# Crystals of space group R3 compared by maximum zone-centre phonon frequency without LO shift, volume per atom and bulk modulus

All values in the table are calculated. They cover the maximum zone-centre phonon frequency without LO shift, volume per atom and bulk modulus of 12 crystals of space group R3 and come from PET-OMat-S+D3(BJ) runs in UPET.

| crystal | max. phonon at Γ, no LO shift (cm⁻¹) | volume per atom (Å³) | bulk modulus (GPa) |
|---|---|---|---|
| Hf3Si3N8 | 913.28 | 11.56 | 154.2 |
| Si3Ge3N8 | 901.72 | 10.48 | 224.2 |
| Li2TiWO6 | 883.09 | 10.06 | 128.1 |
| Li2ZrWO6 | 865.61 | 10.82 | 122.6 |
| Ge3Sn3N8 | 789.59 | 13.24 | 120.2 |
| Li7VO6 | 719.83 | 8.44 | 106.1 |
| Sn3SeS5 | 325.61 | 23.18 | 27.5 |
| Hf3SeS5 | 322.87 | 22.08 | 37.8 |
| TiPbCl6 | 316.21 | 27.64 | 13.5 |
| Sn3Se5S | 278.57 | 25.26 | 38.1 |
| TiPbBr6 | 232.25 | 31.98 | 12.7 |
| TiPbI6 | 184.15 | 38.71 | 11.9 |

Of these crystals, Si3Ge3N8 has the highest bulk modulus, at 224.2 GPa, whilst TiPbI6 has the lowest bulk modulus, at 11.9 GPa. The bulk modulus generally follows the maximum zone-centre phonon frequency without LO shift: where one is higher, the other is usually higher.

Compare Sn3SeS5 and Sn3Se5S: 325.61 cm⁻¹ against 278.57 cm⁻¹ for the maximum zone-centre phonon frequency without LO shift, but 27.5 GPa against 38.1 GPa for the bulk modulus, so the bulk modulus of Sn3SeS5 is lower despite its higher maximum zone-centre phonon frequency without LO shift. Down the group the bulk modulus drops steadily: TiPbCl6 13.5 GPa, TiPbBr6 12.7 GPa, TiPbI6 11.9 GPa.